The table below lists the outward shift of the neighbours and gap between filled and empty levels of 14 point defects in crystals that contain oxygen. All values were calculated with WC using SIESTA 5.4.2.

| crystal | crystal structure | defect | mean outward shift of neighbours (Å) | gap between filled and empty levels (eV) |
|---|---|---|---|---|
| Ba2SrP2O8 | R-3m | Sr-on-Ba antisite, cell of 26 atoms | -0.030 | 5.44 |
| NiAs2O4 | P4_2/mbc | As vacancy, cell of 27 atoms | 0.047 | 0.05 |
| AlHO2 | – | O vacancy (3-fold site), sheet, cell of 31 atoms | -1.046 | 5.17 |
| GaCuO2 | P6_3/mmc | Cu vacancy, −1% biaxial strain in the (0001) plane, cell of 31 atoms | 0.027 | 0.00 |
| LaNbO4 | I4_1/a | O vacancy, cell of 23 atoms | -0.079 | 0.98 |
| SrCaC2O6 | Pmc2_1 | O vacancy (site 1 of 4), cell of 39 atoms | -0.394 | 3.09 |
| Ti3PbO8 | Cmmm | O vacancy (next to 1 Pb and 2 Ti), cell of 23 atoms | -0.042 | 1.32 |
| MgZn2O3 | C2/m | O vacancy (site 2 of 4), cell of 23 atoms | -0.047 | 1.19 |
| InGaZnO4 | R3m | Ga vacancy, cell of 27 atoms | 0.144 | 0.00 |
| LiO | P-62m | Li vacancy (site 2 of 2), cell of 35 atoms | 0.100 | 0.00 |
| Mg3Zn2CdO6 | P3m1 | Mg vacancy (site 2 of 3), cell of 35 atoms | 0.190 | 0.00 |
| Li2O | antifluorite | Li vacancy, cell of 23 atoms | 0.091 | 0.00 |
| AlGa2InO6 | Cm | O vacancy (next to 1 Ga and 2 In), cell of 29 atoms | -0.170 | 2.39 |
| TiSiO4 | F-43m | Si-on-Ti antisite, cell of 24 atoms | -0.140 | 3.71 |

- Crystals with a larger outward shift of the neighbours tend to have a smaller gap between filled and empty levels.
- An exception is the Sr-on-Ba antisite in Ba2SrP2O8. Its outward shift of the neighbours (-0.030 Å) is larger than that of the O vacancy in AlGa2InO6 (-0.170 Å), while its gap between filled and empty levels (5.44 eV) is larger than that of the O vacancy in AlGa2InO6 (2.39 eV).
- Of all the crystals listed, the Mg vacancy in Mg3Zn2CdO6 has the largest outward shift of the neighbours, at 0.190 Å. The smallest outward shift of the neighbours belongs to the O vacancy in AlHO2, at -1.046 Å.